This table summarizes formation energy, density and volume per atom of 9 crystals of four elements, as computed at the PET-MAD-S 1.6 level with UPET. No calculation enters the mean atomic mass, which is fixed by the formula.

```
crystal,structure,formation energy (eV/atom),mean atomic mass (u),density (g/cm³),volume per atom (Å³)
Cu2AuAsSe4,P-42m,-0.0758,89.36,6.5,22.9
ZnGeSeS,Pmm2,-0.4049,62.26,4.9,21.0
ZnCdSn3Se5,Cm,-0.4791,92.88,6.1,25.5
AlInB2N4,R3m,-0.5119,27.43,4.9,9.3
BeAg2GeS4,I-42m,-0.5232,53.20,4.5,19.8
Zn3Pb3Se4S2,P4mm,-0.5262,99.81,6.8,24.5
CdSnPbS3,Pm,-0.5992,89.08,5.9,24.9
HfW2SnS8,C2/m,-0.8727,76.78,5.9,21.6
ScAl4GaN6,Cm,-1.4926,25.55,3.8,11.2
```

A larger volume per atom mostly goes with a higher mean atomic mass, though not in every case. Compared with Zn3Pb3Se4S2, ZnCdSn3Se5 has a larger volume per atom (25.5 Å³ versus 24.5 Å³) and yet a lower mean atomic mass (92.88 u versus 99.81 u).